**Table of minimum direct gap and electron affinity for films with (11-20) faces that contain sulfur**

The table covers 11 films with (11-20) faces that contain sulfur. Each row gives the minimum direct gap and electron affinity as calculated with LDA in CP2K 2026.2. All geometries come from an earlier relaxation with r2SCAN.

\begin{tabular}{lrrrr}
\hline
crystal & crystal structure & film & minimum direct gap (eV) & electron affinity (eV) \\
\hline
ZnS(11-20) & R3m & 3.8 Å & 3.026 & 3.207 \\
Mg3Se2S(11-20) & P3m1 & 8.3 Å & 2.722 & 3.676 \\
Cd2SeS(11-20) & P3m1 & 4.2 Å & 2.260 & 3.944 \\
MgCdS2(11-20) & R3m & 6.1 Å & 2.246 & 3.934 \\
Cd5Te4S(11-20) & R3m & 4.5 Å & 2.047 & 3.648 \\
Pb5Se2S3(11-20) & R-3m & 4.2 Å & 1.477 & 3.525 \\
ScTlS2(11-20) & P6\_3/mmc & 5.6 Å & 1.259 & 3.472 \\
MgS2(11-20) & R-3m & 7.9 Å & 1.158 & 4.290 \\
CdPb4Te4S(11-20) & R3m & 8.8 Å & 1.075 & 4.097 \\
Cd3SeS2(11-20) & P-3m1 & 3.9 Å & 0.945 & 4.543 \\
Ga4CdAs4S(11-20) & R3m & 6.0 Å & 0.690 & 4.709 \\
\hline
\end{tabular}

The extremes of the minimum direct gap are ZnS(11-20) at 3.026 eV and Ga4CdAs4S(11-20) at 0.690 eV. There is a tendency for the electron affinity to be smaller where the minimum direct gap is larger. Cd2SeS(11-20) has a larger minimum direct gap than ScTlS2(11-20) (2.260 eV vs. 1.259 eV), yet the electron affinity of Cd2SeS(11-20) is larger: 3.944 eV vs. 3.472 eV.